Tellurium vacancies, calculated gap between filled and empty levels and defect formation energy

The table lists gap between filled and empty levels and defect formation energy for 11 tellurium vacancies, calculated with PBEsol in the unnamed code.

```
crystal,crystal structure,defect,gap between filled and empty levels (eV),defect formation energy (eV)
Te11Se,C2,"Te vacancy (site 4 of 6), cell of 35 atoms",0.000,1.03
Ge2BiSbTe5,Cm,"Te vacancy (site 2 of 5), cell of 35 atoms",0.000,1.13
GeSnSb2Te5,Cm,"Te vacancy (site 4 of 5), cell of 35 atoms",0.000,1.56
Sb4Te3Se3,C2/m,"Te vacancy (6-fold site), cell of 29 atoms",0.000,1.69
In2CuAgTe2Se2,C2,"Te vacancy, cell of 31 atoms",0.000,1.84
MoTeSe,–,"Te vacancy (site 2 of 2), sheet, cell of 35 atoms",0.000,1.92
Pt2TeSe3,–,"Te vacancy, sheet, cell of 23 atoms",0.000,1.97
HfTeSe,–,"Te vacancy, sheet, cell of 47 atoms",0.000,2.21
Mo5Te2Se8,–,"Te vacancy (site 2 of 2), sheet, cell of 29 atoms",0.803,2.22
ZnCdTe2,P-4m2,"Te vacancy, cell of 31 atoms",1.320,2.41
Zn3Te2Se,I-4m2,"Te vacancy, cell of 29 atoms",1.291,2.92
```

The defect formation energy and the gap between filled and empty levels largely follow each other: a higher defect formation energy usually comes with a larger gap between filled and empty levels. The Te vacancy in Zn3Te2Se departs from this. Its defect formation energy is higher than that of the Te vacancy in ZnCdTe2 (2.92 eV against 2.41 eV), yet its gap between filled and empty levels is smaller (1.291 eV against 1.320 eV).

The defect formation energy ranges from 1.03 eV for the Te vacancy in Te11Se to 2.92 eV for the Te vacancy in Zn3Te2Se. Separating the 3 crystals that contain antimony gives a mean defect formation energy of 1.46 eV for them and 2.06 eV for the rest. The defect formation energy of the Te vacancy in HfTeSe (2.21 eV) is close to that of the Te vacancy in Mo5Te2Se8 (2.22 eV), yet their gap between filled and empty levels differs clearly, 0.000 eV against 0.803 eV.